# Results for point defects in crystals that contain tin: outward shift of the neighbours, maximum shift of a host atom and defect formation energy

The table lists the outward shift of the neighbours, maximum shift of a host atom and defect formation energy of 12 point defects in crystals that contain tin. I calculated all values with SevenNet-0 in SevenNet.

| crystal | crystal structure | defect | mean outward shift of neighbours (Å) | max. shift of a host atom (Å) | defect formation energy (eV) |
|---|---|---|---|---|---|
| ZrHfSnSe6 | – | Hf vacancy, sheet, cell of 35 atoms | 0.098 | 0.17 | 5.8 |
| K2SnO3 | Pnma | K vacancy, cell of 23 atoms | 0.132 | 0.27 | 3.2 |
| Ba2ZrSnO6 | Fm-3m | Zr-on-Ba antisite, cell of 40 atoms | -0.099 | 0.63 | 2.5 |
| Ge4SnC3 | P3m1 | Sn vacancy, cell of 31 atoms | -0.030 | 0.24 | 2.5 |
| Si4SnC5 | R3m | Si-on-C antisite (site 2 of 5), cell of 40 atoms | 0.229 | 0.48 | 2.2 |
| SnTe | rock salt | Sn-on-Te antisite, cell of 32 atoms | -0.068 | 0.07 | 1.5 |
| Ge7Sn | Amm2 | Ge vacancy (site 5 of 5), cell of 31 atoms | -0.285 | 0.30 | 1.2 |
| Si14GeSn | Cm | Si vacancy (site 10 of 10), cell of 31 atoms | -0.241 | 0.69 | 1.2 |
| Si3Sn | P-4m2 | Sn-on-Si antisite (next to 4 Si), cell of 32 atoms | 0.183 | 0.18 | 0.6 |
| Si4Ge7Sn | P3m1 | Ge-on-Si antisite (site 1 of 4), cell of 36 atoms | 0.049 | 0.05 | 0.0 |
| SnPb5Te4S2 | Pm | S-on-Te antisite (site 1 of 4), cell of 24 atoms | -0.114 | 0.19 | -0.1 |
| YSn3 | Cu3Au type | Y-on-Sn antisite, cell of 32 atoms | 0.020 | 0.32 | -2.1 |

In this set, the Hf vacancy in ZrHfSnSe6 has the highest defect formation energy and the Y-on-Sn antisite in YSn3 the lowest defect formation energy, with values of 5.8 eV and -2.1 eV. I see no clear connection between the outward shift of the neighbours and the defect formation energy of these crystals.